I calculated the band gap and ionisation energy for 8 films that contain aluminium with vdW-DF, using SIESTA, and put the results in the table below. The structures themselves come from an earlier relaxation with PBE, not with the method used here.

<table>
<tr><th>crystal</th><th>crystal structure</th><th>film</th><th>band gap (eV)</th><th>ionisation energy (eV)</th></tr>
<tr><td>AlBN2(11-20)</td><td>P3m1</td><td>7.2 Å</td><td>2.49</td><td>5.1</td></tr>
<tr><td>Al6Ga4As5P5(100)</td><td>–</td><td>8 Å, P at the surface</td><td>1.42</td><td>5.4</td></tr>
<tr><td>Al2O3(0001)</td><td>R-3c</td><td>8.7 Å</td><td>4.82</td><td>6.8</td></tr>
<tr><td>Al6Ga4Sb5As5(100)</td><td>–</td><td>8 Å, Sb at the surface</td><td>0.76</td><td>4.5</td></tr>
<tr><td>AlGaO3(100)</td><td>C2/m</td><td>5.9 Å</td><td>3.05</td><td>7.0</td></tr>
<tr><td>Al2PN(11-20)</td><td>R3m</td><td>3.5 Å</td><td>2.77</td><td>5.9</td></tr>
<tr><td>Al3Ga2As5(100)</td><td>–</td><td>8 Å, As at the surface</td><td>1.35</td><td>5.3</td></tr>
<tr><td>AlGa4As5(010)</td><td>Cm</td><td>8.2 Å</td><td>1.27</td><td>5.1</td></tr>
</table>

The largest band gap here belongs to Al2O3(0001), at 4.82 eV. The smallest band gap belongs to Al6Ga4Sb5As5(100), at 0.76 eV. Going up in ionisation energy, the band gap mostly goes up as well: a higher ionisation energy tends to come with a larger band gap. A case that breaks the pattern is Al3Ga2As5(100). Its ionisation energy is higher than that of AlBN2(11-20) (5.3 eV vs. 5.1 eV), and still its band gap is smaller, 1.35 eV against 2.49 eV for AlBN2(11-20).